## Computed work function and density of states near the Fermi level for films with (100) faces

Here we look at 8 films with (100) faces. For each one, LDA calculations in SIESTA gave the work function and density of states near the Fermi level shown in the table. The structures used here come from an earlier relaxation with PBE, a different method.

```
crystal	crystal structure	film	work function (eV)	DOS within 0.2 eV of the Fermi level (states/eV per atom)
Rh4Ru3(100)	C2/m	4.5 Å	4.8	1.618
Ti2N(100)	rutile	7.4 Å	2.7	1.229
TiRuO4(100)	P-42_1m	4.7 Å	6.4	1.002
PtIrO4(100)	P-42_1m	4.6 Å	6.6	0.796
TiSiGe(100)	Fdd2	6.2 Å	4.1	0.778
WSiGe(100)	I4mm	9.9 Å	4.8	0.558
NiRuGe2(100)	P2_1	4.8 Å	4.7	0.449
GaSn(100)	I-4m2	16.6 Å	4.2	0.438
```

The density of states near the Fermi level ranges from 0.438 states/eV per atom for GaSn(100) up to 1.618 states/eV per atom for Rh4Ru3(100). Compare the work function and density of states near the Fermi level columns: no clear pattern links them. The 3 crystals that contain germanium have a mean density of states near the Fermi level of 0.595 states/eV per atom, the others one of 1.017 states/eV per atom.